# Results for crystals of space group R3m: density of states near the Fermi level and volume per atom

The table below lists the density of states near the Fermi level and volume per atom of 18 crystals of space group R3m, calculated with rev-vdW-DF2 in VASP 6.6.1. The mean atomic mass requires no calculation of the crystal, as it is fixed by the chemical formula.

| crystal | DOS within 0.2 eV of the Fermi level (states/eV per atom) | volume per atom (Å³) | mean atomic mass (u) |
|---|---|---|---|
| ScGe2BiTe5 | 0.141 | 30.30 | 115.2 |
| GePbCS | 0.495 | 18.96 | 81.0 |
| TiS2 | 0.667 | 18.83 | 37.3 |
| SiPbAsP | 0.302 | 23.47 | 85.3 |
| Si4Ge4PbC | 0.237 | 20.98 | 62.2 |
| TiBeTeC | 0.692 | 15.44 | 49.1 |
| SiSn2Pb | 0.178 | 33.31 | 118.2 |
| GePbAs2 | 0.170 | 30.77 | 107.4 |
| GePbTeC | 0.245 | 21.67 | 104.9 |
| VGe2Bi | 0.681 | 21.63 | 101.3 |
| Ti2Si3C5 | 0.335 | 11.45 | 24.0 |
| GeSn3C6 | 0.180 | 13.15 | 50.1 |
| AlCuBrN | 0.385 | 16.95 | 46.1 |
| FeSnS3 | 0.845 | 18.70 | 54.1 |
| VGe2As | 0.642 | 18.69 | 67.8 |
| Tl4GeC2 | 0.390 | 23.06 | 130.6 |
| Co2PCl | 0.490 | 16.55 | 46.1 |
| GaAuIN | 0.338 | 21.18 | 101.9 |

In general, the volume per atom is larger where the mean atomic mass is higher, with some exceptions. Not every pair follows the trend, however. GeSn3C6 has a higher mean atomic mass than TiS2, with 50.1 u compared with 37.3 u, but its volume per atom of 13.15 Å³ is smaller than the 18.83 Å³ of TiS2.